Volume per atom and formation energy for a set of crystals of four elements

Here we look at 12 crystals of four elements. Their volume per atom and formation energy were calculated in the unnamed plane-wave code with PBEsol, and the table below shows the results. Keep in mind that the mean atomic mass needs no calculation at all: the formula alone determines it.

```
crystal	mean atomic mass (u)	volume per atom (Å³)	formation energy (eV/atom)
MgZnIn3Cd3 (P1)	96.4	21.65	0.0190
GeAs2Te2S2 (Imm2)	77.4	23.94	0.0055
Cu3Si2GeP6 (C2)	42.1	17.64	-0.1423
ZrPdSi2Ge2 (C2)	66.5	16.11	-0.3016
Ti2TaNbAl4 (I4/mmm)	59.7	16.09	-0.3348
Sr6TeCN2 (P4/mmm)	69.3	25.15	-0.4000
YGa2InN4 (I-4m2)	49.9	11.65	-0.4207
ZrTi3Co4Sb4 (P-43m)	79.8	16.89	-0.7290
Mg3ZnTe2Se2 (C2)	68.9	28.37	-0.8792
SrPdS2O (Cmcm)	54.8	18.07	-1.0733
MnCd2SiO6 (Fm-3m)	40.4	9.70	-1.5976
LuAl2GaO6 (C2/m)	39.5	11.45	-2.8276
```

- As a rule, though not without exceptions, the crystals whose mean atomic mass is higher are also those whose volume per atom is larger.
- Not every pair follows the trend. Compare MgZnIn3Cd3 and Mg3ZnTe2Se2: the mean atomic mass is 96.4 u for MgZnIn3Cd3 and 68.9 u for Mg3ZnTe2Se2, while the volume per atom is 21.65 Å³ and 28.37 Å³, so here the volume per atom is smaller for the crystal whose mean atomic mass is higher.
- You will find one more exception when you look at Ti2TaNbAl4 and Cu3Si2GeP6: the mean atomic mass of Ti2TaNbAl4 is higher, 59.7 u against 42.1 u, while its volume per atom is still smaller, 16.09 Å³ compared with 17.64 Å³.
- For the 3 crystals in the table that contain tellurium, the volume per atom averages 25.82 Å³. The other crystals have a mean volume per atom of 15.47 Å³.
- As for the volume per atom, the two ends of the range are marked by Mg3ZnTe2Se2 with 28.37 Å³ and by MnCd2SiO6 with 9.70 Å³.